The following table gives formation energy, refractive index at 589 nm and refractive index at 193 nm for 15 crystals that contain silicon. These are calculated values, obtained with VASP 6.6.1 at the PBEsol level.

<table>
<tr><th>crystal</th><th>structure</th><th>formation energy (eV/atom)</th><th>refractive index at 589 nm</th><th>refractive index at 193 nm</th></tr>
<tr><td>Mg7CdSi4</td><td>P-43m</td><td>-0.1208</td><td>6.663</td><td>0.3</td></tr>
<tr><td>SiSnAs2</td><td>I-42d</td><td>0.0913</td><td>3.998</td><td>0.9</td></tr>
<tr><td>Mo2Si</td><td>P-31m</td><td>0.2833</td><td>4.731</td><td>1.0</td></tr>
<tr><td>Ca12Si3SnO4</td><td>Im-3m</td><td>-1.5854</td><td>3.759</td><td>1.1</td></tr>
<tr><td>Ca12SiSn3O4</td><td>Im-3m</td><td>-1.6677</td><td>3.788</td><td>1.3</td></tr>
<tr><td>CuSiSbS</td><td>R3m</td><td>-0.1588</td><td>4.210</td><td>1.6</td></tr>
<tr><td>CuSiPS</td><td>R3m</td><td>-0.3709</td><td>3.795</td><td>1.8</td></tr>
<tr><td>Fe4Co2SiGe</td><td>Pmn2_1</td><td>-0.3145</td><td>3.114</td><td>1.9</td></tr>
<tr><td>Zn2Cu4SiGeSe8</td><td>Amm2</td><td>-0.3586</td><td>3.154</td><td>2.1</td></tr>
<tr><td>Zn2SiO4</td><td>I-42d</td><td>-2.0970</td><td>1.923</td><td>2.1</td></tr>
<tr><td>RuSi2</td><td>P4/mmm</td><td>-0.4863</td><td>3.803</td><td>2.4</td></tr>
<tr><td>FeRuSi4</td><td>P4/mmm</td><td>-0.4576</td><td>3.906</td><td>2.4</td></tr>
<tr><td>Sr2SiGeO6</td><td>Pmma</td><td>-2.6270</td><td>2.206</td><td>2.4</td></tr>
<tr><td>ZnSiN2</td><td>Pna2_1</td><td>-0.9321</td><td>2.365</td><td>2.9</td></tr>
<tr><td>SiN2</td><td>Pa-3</td><td>-0.7822</td><td>2.421</td><td>3.2</td></tr>
</table>

The data suggest that the refractive index at 193 nm is generally lower for crystals with a higher refractive index at 589 nm. RuSi2 and Fe4Co2SiGe are an exception: the refractive index at 589 nm of RuSi2 is higher (3.803 against 3.114), but its refractive index at 193 nm of 2.4 is higher than that of Fe4Co2SiGe (1.9). Another departure from the trend is seen with FeRuSi4 and Ca12Si3SnO4. The refractive index at 589 nm of FeRuSi4 is higher than that of Ca12Si3SnO4 (3.906 against 3.759), but the refractive index at 193 nm of FeRuSi4 is higher, at 2.4 compared with 1.1.